Computed density, band gap, volume per atom and formation energy for crystals that contain oxygen

Each of the 12 crystals that contain oxygen below appears with its density, band gap, volume per atom and formation energy. The values come from calculations with r2SCAN+D3(BJ) in the unnamed plane-wave code.

| crystal | structure | density (g/cm³) | band gap (eV) | volume per atom (Å³) | formation energy (eV/atom) |
|---|---|---|---|---|---|
| LuGaO3 | Imm2 | 8.783 | 4.0 | 11.1 | −2.9090 |
| HfTiO4 | I4_1md | 7.050 | 2.8 | 11.4 | −3.5456 |
| ZnGeO3 | R-3 | 6.323 | 3.3 | 9.8 | −1.7940 |
| Y3InO6 | Pc | 5.875 | 4.4 | 13.5 | −3.3580 |
| ZrHfTiGeO8 | P2 | 5.770 | 3.4 | 12.4 | −3.1071 |
| BaSr2O3 | Cmcm | 5.582 | 3.2 | 17.9 | −2.8934 |
| NbI2O | C2 | 5.520 | 1.1 | 27.3 | −1.6322 |
| MgSn2O3 | Cmme | 4.947 | 0.0 | 17.3 | −1.7308 |
| AgNO2 | Imm2 | 4.902 | 1.4 | 13.0 | −0.1549 |
| H2C6S2I2O | P-1 | 3.092 | 0.0 | 16.9 | 0.0214 |
| SiO2 | P6_322 | 2.161 | 6.2 | 15.4 | −3.0140 |
| H2C7O6 | P-1 | 1.974 | 2.1 | 10.2 | −0.2236 |

The table shows a tendency for the band gap to decrease as the formation energy increases. LuGaO3 and HfTiO4 run against this trend: LuGaO3 has the higher formation energy (−2.9090 eV/atom against −3.5456 eV/atom), yet its band gap is larger, 4.0 eV against 2.8 eV.